For 6 films with (010) faces, surface energy, work function and mean nearest-neighbour distance were computed at the PBEsol level with CP2K 2026.2, as listed below.

```
crystal          crystal structure    film  surface energy (J/m²)  work function (eV)  mean nearest-neighbour distance (Å)
YGe(010)                      Cmcm   5.4 Å                  1.114               2.667                               2.8787
HfTiGe2(010)                P2_1/m   7.6 Å                  1.702               3.705                               2.5968
VSn2(010)                     Fddd   4.7 Å                  0.973               4.250                               2.5763
Si3Ge4Sn2C(010)               Imm2   6.0 Å                  0.918               4.630                               2.3731
Sr2PdO3(010)                  Immm   6.0 Å                  1.219               3.510                               2.1850
VRuO4(010)                    Cmmm  13.1 Å                  0.787               6.395                               1.8559
```

HfTiGe2(010) has the highest surface energy in the table, 1.702 J/m², and VRuO4(010) the lowest, 0.787 J/m². The surface energy and the work function tend to move in opposite directions across the table. HfTiGe2(010) and YGe(010) go against this: HfTiGe2(010) has the higher surface energy (1.702 J/m² against 1.114 J/m²), yet its work function is larger, 3.705 eV against 2.667 eV.